For 8 crystals of space group P4/mmm, we calculated the density and volume per atom using PBE as implemented in ABINIT, and the results are collected here. The mean atomic mass is not a calculated result but follows directly from the formula.

| crystal | density (g/cm³) | mean atomic mass (u) | volume per atom (Å³) |
|---|---|---|---|
| Ta3NbC4 | 12.64 | 85 | 11.226 |
| ZrMoN2 | 8.00 | 54 | 11.171 |
| BaSrTeO | 4.80 | 92 | 31.883 |
| GeSnSe2 | 5.71 | 87 | 25.410 |
| CaMgF4 | 3.18 | 23 | 12.210 |
| BaSrSeO | 4.82 | 80 | 27.563 |
| Al2Rh | 5.11 | 52 | 17.005 |
| ZrTiC2 | 5.77 | 41 | 11.731 |

The volume per atom and the density broadly move in opposite directions: where the volume per atom is larger, the density is mostly lower. An exception appears for GeSnSe2 and CaMgF4, where GeSnSe2 has the larger volume per atom (25.410 Å³ against 12.210 Å³) but a higher density (5.71 g/cm³ against 3.18 g/cm³). The higher density of GeSnSe2 compared with CaMgF4 follows from its mean atomic mass of 87 u against 23 u, which outweighs its larger volume per atom. Among these crystals, BaSrTeO has the largest volume per atom (31.883 Å³) and ZrMoN2 the smallest (11.171 Å³). Volumes from PBE tend to be slightly larger than measured ones, which makes the densities slightly too low.